## Numerical experiment: elastic constant C12 and shear modulus of crystals of space group P4/m

In this experiment 13 crystals of space group P4/m were calculated with MACE-MPA-0 in MACE 0.3.16, and their elastic constant C12 and shear modulus are set out below.

\begin{tabular}{lrr}
\hline
crystal & C12 (GPa) & shear modulus (GPa) \\
\hline
LaNdB4C4 & 230.7 & 101.0 \\
Li2BiSbO6 & 125.8 & 57.9 \\
Fe5CuRh4 & 115.9 & 47.4 \\
TaNbAg2O6 & 115.9 & 78.8 \\
ZrNbPb2O6 & 113.5 & 49.5 \\
Li2TaAsO6 & 111.6 & 107.3 \\
Li2ZrWO6 & 100.4 & 72.0 \\
Sr2HfNbO6 & 99.5 & 80.5 \\
Al5CoNi4 & 95.3 & 76.1 \\
Sr2ZrHfO6 & 86.8 & 92.6 \\
Sr2HfPbO6 & 84.3 & 75.4 \\
Sr2NbSnO6 & 81.4 & 70.2 \\
ReWS6 & 60.0 & 24.3 \\
\hline
\end{tabular}

Of the crystals in the table, LaNdB4C4 has the highest elastic constant C12, at 230.7 GPa, and ReWS6 the lowest, at 60.0 GPa. The elastic constant C12 and the shear modulus show no evident connection here. Similar values of elastic constant C12 need not imply similar values of shear modulus: ZrNbPb2O6 and Li2TaAsO6 have 113.5 GPa and 111.6 GPa, but 49.5 GPa and 107.3 GPa.

These results do not indicate which of the crystals can be prepared. Some of them have so far existed only on paper.